Table of minimum direct gap and volume per atom for crystals that contain aluminium

This page collects calculated minimum direct gap and volume per atom for 15 crystals that contain aluminium. The calculations were carried out in VASP 6.6.1 at the PBEsol level. The mean atomic mass is not a calculated result but follows from the formula.

| crystal | structure | minimum direct gap (eV) | volume per atom (Å³) | mean atomic mass (u) |
|---|---|---|---|---|
| CaAl2Te4 | P-42m | 1.4 | 35.936 | 86.3 |
| AlGa2InAs4 | R3m | 0.2 | 24.098 | 72.6 |
| Al4InAs3P2 | R3m | 1.1 | 22.863 | 50.9 |
| Cs2NaAlH6 | Fm-3m | 2.6 | 15.222 | 32.2 |
| La2YAlO6 | Amm2 | 3.0 | 14.001 | 49.0 |
| Al3Ga3P2N4 | Cm | 2.4 | 13.454 | 34.0 |
| AlGa2As3N6 | Cm | 1.2 | 13.354 | 39.6 |
| Al4Bi2O9 | Pbam | 2.7 | 11.932 | 44.7 |
| AlGa7N8 | P-4m2 | 1.9 | 11.249 | 39.2 |
| Al7GaN8 | Pm | 3.8 | 10.574 | 23.2 |
| YAl2N3 | C2/c | 2.3 | 10.567 | 30.8 |
| ScAl2GaO6 | Pm | 3.5 | 10.382 | 26.5 |
| Mg2Al3InO8 | R-3m | 3.6 | 10.338 | 26.6 |
| Al2GaBN4 | Cm | 3.4 | 9.512 | 23.8 |
| AlBO3 | R-3c | 5.9 | 7.942 | 17.2 |

Of all crystals in the table, AlBO3 has the smallest volume per atom (7.942 Å³) and CaAl2Te4 the largest (35.936 Å³). Crystals with a larger volume per atom tend to have a higher mean atomic mass as well. Cs2NaAlH6 and Al4Bi2O9 go against this. Although the volume per atom of Cs2NaAlH6 (15.222 Å³) is larger than that of Al4Bi2O9 (11.932 Å³), a lower mean atomic mass is obtained for Cs2NaAlH6: 32.2 u against 44.7 u.